# Computed density and band gap for crystals of three elements

Here are the density and band gap I calculated for 19 crystals of three elements, using PBE+D3(BJ) as implemented in Quantum ESPRESSO 7.5.

```
crystal   structure  density (g/cm³)  band gap (eV)
Cu2ICl         P4mm            5.603          0.940
AlSbP2        P-4m2            3.607          0.000
Cd2SbCl         R3m            4.837          0.000
Al6SiGe       P-6m2            3.425          0.000
ZnCdTe2       P-4m2            5.741          0.887
AlB2Sb3       P-6m2            5.227          0.000
BiSbS3         C2/m            5.910          0.505
LaLuO3         P3m1            8.415          4.239
Cd2I3Cl        R-3m            5.269          1.897
GaInS2       P6_3mc            4.350          0.974
AlHO2          Pnma            3.362          5.864
In2PN         P-4m2            5.673          0.000
Al2AsP         R-3m            3.942          0.000
BiAsTe         P3m1            7.909          0.000
LaIBr        P6_3mc            5.330          0.000
Al2TeSe2        R3m            4.965          0.000
NaSbSe2        R-3m            5.012          0.672
AlB7N8         Pmm2            2.289          2.051
AlB5P6        P-62m            2.256          0.402
```

Between the band gap and the density I can see no clear relation in this table.

Calculations with PBE+D3(BJ) usually underestimate band gaps compared with measurements.